Volume per atom, effective electron mass, formation energy and minimum direct gap of crystals that contain zinc

I calculated the volume per atom, effective electron mass, formation energy and minimum direct gap of 13 crystals that contain zinc with PBE in the unnamed plane-wave code, and the table below lists the results.

| crystal | structure | volume per atom (Å³) | electron mass (mₑ) | formation energy (eV/atom) | minimum direct gap (eV) |
|---|---|---|---|---|---|
| ZnCdTe2 | R3m | 32.80 | 0.063 | -0.44 | 0.6 |
| Zn3Pb3TeSe3S2 | P31m | 30.22 | 0.505 | -0.47 | 1.2 |
| K2ZnSiSe4 | I-4 | 29.16 | 0.286 | -0.88 | 2.2 |
| ZnBe3Hg2Te6 | P3m1 | 28.16 | 0.086 | -0.22 | 0.6 |
| Zn3CdHgSe5 | Imm2 | 26.04 | 0.045 | -0.58 | 0.4 |
| ZnCd5SeS5 | P3m1 | 25.63 | 0.114 | -0.65 | 0.7 |
| Mg3ZnHg2S6 | P3m1 | 23.83 | 0.158 | -0.88 | 1.0 |
| Zn5SeS4 | R3m | 20.82 | 0.152 | -0.79 | 1.5 |
| ZnSO4 | F-43m | 20.31 | 0.500 | -1.33 | 4.2 |
| ZnSiO3 | Pmn2_1 | 14.19 | 0.420 | -2.07 | 2.6 |
| TiZn2SnO6 | C2/m | 12.57 | 0.403 | -1.92 | 2.2 |
| Ca3Zn2O5 | R-3m | 12.35 | 0.349 | -2.24 | 2.8 |
| MgZn5O6 | P3m1 | 12.31 | 0.182 | -1.62 | 1.0 |

In this set the minimum direct gap is smallest for Zn3CdHgSe5 (0.4 eV) and largest for ZnSO4 (4.2 eV). Crystals with a larger minimum direct gap mostly have a larger effective electron mass as well, though not without exceptions. An exception I find is Ca3Zn2O5, whose minimum direct gap (2.8 eV) is larger than that of Zn3Pb3TeSe3S2 (1.2 eV) while its effective electron mass (0.349 mₑ) is smaller than that of Zn3Pb3TeSe3S2 (0.505 mₑ). Averaged over the 5 crystals that contain oxygen, the minimum direct gap is 2.6 eV. For the rest it is 1.0 eV.

With PBE, volumes usually come out slightly larger than measured, which makes the densities slightly too low.